## Computed change in volume per atom and distance to the site's neighbours for a set of point defects in crystals that contain sulfur

Using UPET at the PET-MAD-S 1.6+D3(BJ) level, we have calculated the change in volume per atom and distance to the site's neighbours of 8 point defects in crystals that contain sulfur. The results are collected in the table below.

| crystal | crystal structure | defect | change in volume (%) | mean distance to neighbours (Å) |
|---|---|---|---|---|
| NbS3 | P-1 | Mo-doped, cell of 32 atoms | −0.585 | 2.5189 |
| HfS2 | CdI2 type | P-doped, +1.6% biaxial strain in the (0001) plane, cell of 27 atoms | −0.482 | 2.5224 |
| CdHgTeS | R3m | P-doped, cell of 28 atoms | −0.407 | 2.4712 |
| Pt3Se4S2 | C2/m | Cl-doped, cell of 27 atoms | 0.533 | 2.5702 |
| MoS2 | P6_3/mmc | As-doped, cell of 24 atoms | 0.659 | 2.5517 |
| Mo4Se3S5 | P3m1 | Bi-doped, cell of 36 atoms | 1.459 | 2.8626 |
| Ag3PS4 | Pmn2_1 | Sb-doped, cell of 32 atoms | 2.438 | 2.5232 |
| MgZnCd2S4 | Pm | 25% Cl, −1.2% biaxial strain in the (001) plane | 6.007 | 2.6798 |

- Bi-doped Mo4Se3S5 shows the largest distance to the site's neighbours of the set (2.8626 Å). At the other end lies P-doped CdHgTeS, with 2.4712 Å.
- In broad terms, the change in volume per atom tends to be larger where the distance to the site's neighbours is larger.
- Cl-doped Pt3Se4S2 and Sb-doped Ag3PS4 run counter to this tendency. The distance to the site's neighbours of Cl-doped Pt3Se4S2 (2.5702 Å) exceeds that of Sb-doped Ag3PS4 (2.5232 Å), whereas the change in volume per atom of Cl-doped Pt3Se4S2 (0.533 %) is smaller than that of Sb-doped Ag3PS4 (2.438 %).
- The distance to the site's neighbours of Mo-doped NbS3 (2.5189 Å) is very close to that of Sb-doped Ag3PS4 (2.5232 Å), whereas their changes in volume per atom are distinctly different, at −0.585 % and 2.438 % respectively.